For 6 crystals that contain indium I calculated the estimated Vickers hardness and mean nearest-neighbour distance with PBE, running the calculations in VASP 6.6.1. The results are in the table that follows.

| crystal | estimated Vickers hardness (GPa) | mean nearest-neighbour distance (Å) |
|---|---|---|
| In5Sb2As2P (R3m) | 2.46 | 2.69 |
| Ga2In3Sb2As3 (R3m) | 3.72 | 2.63 |
| Ga2InAs3 (P6_3mc) | 4.87 | 2.52 |
| AlGaIn2As3P (Pmm2) | 5.00 | 2.50 |
| Al2InAs3 (Cmc2_1) | 5.07 | 2.51 |
| Al4InP5 (R3m) | 6.51 | 2.39 |

On the whole, the mean nearest-neighbour distance is smaller where the estimated Vickers hardness is higher, though not in every case. The tendency does not hold for Al2InAs3 and AlGaIn2As3P. The estimated Vickers hardness of Al2InAs3 is 5.07 GPa and that of AlGaIn2As3P is 5.00 GPa, but the mean nearest-neighbour distance of Al2InAs3, 2.51 Å, is larger than the 2.50 Å of AlGaIn2As3P. I find the highest estimated Vickers hardness for Al4InP5, 6.51 GPa, and the lowest for In5Sb2As2P, 2.46 GPa.